We report the calculated outward shift of the neighbours and maximum shift of a host atom of 17 phosphorus vacancies in crystals that contain phosphorus. All values come from PET-OMAD-S runs in UPET.

```
crystal       crystal structure                                                                  defect  mean outward shift of neighbours (Å)  max. shift of a host atom (Å)
TiP                   rock salt                                             P vacancy, cell of 31 atoms                                 0.101                          0.101
Mg2Ni3P                    R-3m                                             P vacancy, cell of 23 atoms                                 0.046                          0.089
TiWPC                     P-6m2                              P vacancy (next to 6 Ti), cell of 31 atoms                                 0.023                          0.023
NbPS                       Immm                                             P vacancy, cell of 29 atoms                                 0.010                          0.223
WP                         Pnma                                             P vacancy, cell of 31 atoms                                -0.032                          0.076
GaIn2AsP2                  P3m1                     P vacancy (next to 3 Ga and 1 In), cell of 23 atoms                                -0.115                          0.900
Al2Ga3InP3N3               P31m                     P vacancy (next to 1 Al and 3 Ga), cell of 35 atoms                                -0.116                          0.449
CaZn2P2                    C2/m  P vacancy, +1.5% biaxial strain in the (10-10) plane, cell of 29 atoms                                -0.149                          0.338
Ga5AsP2N2                   R3m                               P vacancy (site 2 of 2), cell of 39 atoms                                -0.171                          0.245
InP                       I-4m2      P vacancy, +2% biaxial strain in the (001) plane, cell of 31 atoms                                -0.188                          0.191
Al2In3AsP4                   Cm                               P vacancy (site 2 of 4), cell of 29 atoms                                -0.198                          0.378
In4As3P                    Cmm2                                             P vacancy, cell of 31 atoms                                -0.209                          0.400
In3SbP2                    C222                               P vacancy (site 2 of 3), cell of 23 atoms                                -0.265                          0.562
SiP                           –                        P vacancy (site 1 of 3), sheet, cell of 35 atoms                                -0.281                          0.656
GaP                        R-3m  P vacancy, +0.75% biaxial strain in the (0001) plane, cell of 27 atoms                                -0.285                          0.645
Al3In3Sb4P2                P3m1                               P vacancy (site 2 of 2), cell of 35 atoms                                -0.308                          0.721
AlGaSbP                     R3m                                             P vacancy, cell of 27 atoms                                -0.514                          2.114
```

A larger outward shift of the neighbours mostly goes with a smaller maximum shift of a host atom. The P vacancy in GaIn2AsP2 departs from this trend: its outward shift of the neighbours of -0.115 Å exceeds the -0.209 Å of the P vacancy in In4As3P, yet its maximum shift of a host atom of 0.900 Å is larger than the 0.400 Å of the P vacancy in In4As3P. Averaged over the 3 crystals that contain antimony, the maximum shift of a host atom is 1.132 Å. The remaining crystals average 0.337 Å.